### Films that contain oxygen and their mean nearest-neighbour distance, band gap and surface energy

Below are mean nearest-neighbour distance, band gap and surface energy of 11 films that contain oxygen, calculated with AM05 using SIESTA.

| crystal | crystal structure | film | mean nearest-neighbour distance (Å) | band gap (eV) | surface energy (J/m²) |
|---|---|---|---|---|---|
| SiO2(0001) | P3_121 | 10.9 Å | 1.610 | 3.75 | 2.434 |
| GeO2(0001) | P3_221 | 9.5 Å | 1.763 | 3.32 | 0.638 |
| Cu2O(111) | Pn-3m | 7.3 Å | 1.840 | 0.67 | 0.959 |
| CsClO3(11-20) | R3m | 6.3 Å | 1.849 | 5.23 | 0.133 |
| NbCuO3(100) | C2/m | 10.2 Å | 1.863 | 1.50 | 0.419 |
| AgAsO2(001) | C2 | 12.6 Å | 1.925 | 2.32 | 0.316 |
| YNbO4(001) | P2/c | 5.3 Å | 1.925 | 4.03 | 0.906 |
| Ta2O5(010) | Cmmm | 13.1 Å | 1.927 | 0.80 | 0.711 |
| LaLuO3(11-20) | P3m1 | 5.6 Å | 2.166 | 2.99 | 1.286 |
| RbLaO2(11-20) | R-3m | 5.6 Å | 2.455 | 1.97 | 0.956 |
| BaO(110) | rock salt | 5.9 Å | 2.664 | 0.99 | 1.128 |

The surface energy and the band gap of these crystals vary independently, as far as the table shows. At the top of the range in surface energy stands SiO2(0001) with 2.434 J/m². At the bottom stands CsClO3(11-20) with 0.133 J/m².